### Calculated band gap and mean nearest-neighbour distance of films that contain mercury

I calculated band gap and mean nearest-neighbour distance for 14 films that contain mercury with PBE, using the unnamed plane-wave code. The results are collected in the table below.

| crystal | crystal structure | film | band gap (eV) | mean nearest-neighbour distance (Å) |
|---|---|---|---|---|
| MgHgS2(110) | P4/mmm | 8.1 Å | 0.000 | 2.64 |
| TiCo2Hg(110) | Heusler | 4.3 Å | 0.000 | 2.33 |
| Hg5Te2S3(11-20) | R3m | 8.8 Å | 0.925 | 2.56 |
| ZnCdHgTe3(010) | Imm2 | 6.9 Å | 1.149 | 2.74 |
| Sr3Hg2(100) | P4/mbm | 9.1 Å | 0.000 | 3.33 |
| Cd2Hg3Te3Se2(010) | Cm | 4.6 Å | 1.458 | 2.68 |
| CdHgS2(11-20) | R3m | 4.2 Å | 1.600 | 2.48 |
| Cd3Hg2SeS4(11-20) | R3m | 6.4 Å | 1.272 | 2.52 |
| Cd2Hg2Te3Se(11-20) | R3m | 9.3 Å | 0.910 | 2.74 |
| Mg2ZnHgO4(010) | Amm2 | 15.9 Å | 0.529 | 1.99 |
| Ba4CdHgSn2(10-10) | R-3m | 8.7 Å | 0.000 | 3.52 |
| HgSnCO(11-20) | R3m | 7.2 Å | 0.668 | 2.04 |
| ZnHgPd2(101) | – | 9 Å, Hg at the surface | 0.000 | 2.64 |
| Sr3Hg2PbCl12(11-20) | – | 8 Å, Hg at the surface | 2.318 | 2.69 |

The band gap and the mean nearest-neighbour distance do not appear to be related in any clear way here.